## Crystals that contain bismuth: elastic constant C33, elastic constant C13, elastic constant C11 and minimum optical phonon frequency

Here we collect calculated elastic constant C33, elastic constant C13, elastic constant C11 and minimum optical phonon frequency for 9 crystals that contain bismuth. The calculations used SevenNet-0 and were run in SevenNet.

\begin{tabular}{lrrrr}
\hline
crystal & C33 (GPa) & C13 (GPa) & C11 (GPa) & min. optical phonon at Γ (cm⁻¹) \\
\hline
LiBiO3 (R-3) & 89.0 & 20 & 142 & 84 \\
KNaBi2O6 (R3) & 53.9 & 22 & 118 & 91 \\
LiBiO2 (R-3m) & 93.8 & 26 & 105 & -170 \\
SrVBi2 (I4/mmm) & 60.4 & 29 & 62 & 28 \\
CuBiF4 (R-3m) & 61.0 & 36 & 36 & -74 \\
Ag2BiSb (P-6m2) & 115.0 & 61 & 53 & 28 \\
YPtBi (P4\_2/mmc) & 145.0 & 75 & 109 & 59 \\
InCo4Bi (P-6m2) & 247.5 & 79 & 101 & -49 \\
GaFe6Bi (P-6m2) & 160.2 & 89 & 139 & 48 \\
\hline
\end{tabular}

The minimum optical phonon frequency and the elastic constant C11 tend to go together in this table: a higher minimum optical phonon frequency usually comes with a higher elastic constant C11. Ag2BiSb and LiBiO2 go against this trend. Ag2BiSb has the higher minimum optical phonon frequency of the two (28 cm⁻¹ against −170 cm⁻¹), yet its elastic constant C11 (53 GPa) is lower than that of LiBiO2 (105 GPa). Looking at the minimum optical phonon frequency column, the largest value is 91 cm⁻¹ for KNaBi2O6 and the smallest is −170 cm⁻¹ for LiBiO2. When a negative frequency appears in the phonon table, it should not be taken literally. It marks an imaginary frequency, and that in turn means the structure is not stable as it stands.